Debye temperature, Poisson's ratio, estimated Vickers hardness and mean nearest-neighbour distance of elemental crystals: Calculated Values

The table lists the Debye temperature, Poisson's ratio, estimated Vickers hardness and mean nearest-neighbour distance of 12 elemental crystals, calculated with MACE-MPA-0 in MACE.

| crystal | elastic Debye temperature (K) | Poisson's ratio | estimated Vickers hardness (GPa) | mean nearest-neighbour distance (Å) |
|---|---|---|---|---|
| Sn (diamond) | 142 | 0.37 | 1.62 | 2.854 |
| Ge (R-3) | 283 | 0.29 | 4.73 | 2.505 |
| Si (Cmcm) | 520 | 0.26 | 6.22 | 2.347 |
| Si (diamond) | 562 | 0.26 | 7.42 | 2.367 |
| Ge (P4_32_12) | 305 | 0.26 | 5.52 | 2.519 |
| Ge (diamond) | 332 | 0.26 | 6.40 | 2.476 |
| Si (P6_3/mmc) | 584 | 0.24 | 8.02 | 2.368 |
| Si (Ia-3) | 553 | 0.20 | 7.55 | 2.330 |
| C (P4_32_12) | 2048 | 0.12 | 67.33 | 1.549 |
| C (R-3) | 2063 | 0.10 | 68.51 | 1.488 |
| C (diamond) | 1951 | 0.09 | 60.59 | 1.549 |
| C (Ia-3) | 2202 | 0.03 | 79.03 | 1.458 |

C (Ia-3) has the highest Debye temperature, 2202 K, while Sn has the lowest, 142 K. Crystals with a higher Debye temperature mostly have a higher estimated Vickers hardness as well. Si (Cmcm) and Ge (diamond) run against this tendency: Si (Cmcm) has the higher Debye temperature (520 K against 332 K), yet its estimated Vickers hardness is lower, 6.22 GPa against 6.40 GPa.